Below are 12 crystals of four elements. Their mean nearest-neighbour distances were calculated using PBE+D3(BJ) as implemented in VASP. The mean atomic mass column is derived from the formula and is not a result of the runs.

| crystal | structure | mean atomic mass (u) | mean nearest-neighbour distance (Å) |
|---|---|---|---|
| GaB3P2N2 | P3m1 | 24 | 1.827 |
| RbKBr2O8 | R3m | 34 | 1.922 |
| Si3GeSnC3 | P3m1 | 39 | 1.956 |
| AlAuSeO | Pmm2 | 80 | 2.237 |
| InPTe2S2 | C2 | 78 | 2.307 |
| NbMoSe2S2 | Cm | 68 | 2.458 |
| PtW3Se6S2 | P3m1 | 107 | 2.503 |
| ReW3Te2Se6 | Pmm2 | 122 | 2.554 |
| NbReTe2S2 | P-6m2 | 100 | 2.595 |
| MgCdBr2Cl2 | Cm | 61 | 2.596 |
| Ga2In6Te3Se5 | Pm | 100 | 2.649 |
| Bi2TeSeS | P2/m | 131 | 2.912 |

The mean atomic mass generally follows the mean nearest-neighbour distance: where one is larger, the other is usually higher. Not every pair fits. MgCdBr2Cl2 has a mean nearest-neighbour distance of 2.596 Å and AlAuSeO one of 2.237 Å, yet the mean atomic mass of MgCdBr2Cl2 (61 u) is lower than that of AlAuSeO (80 u).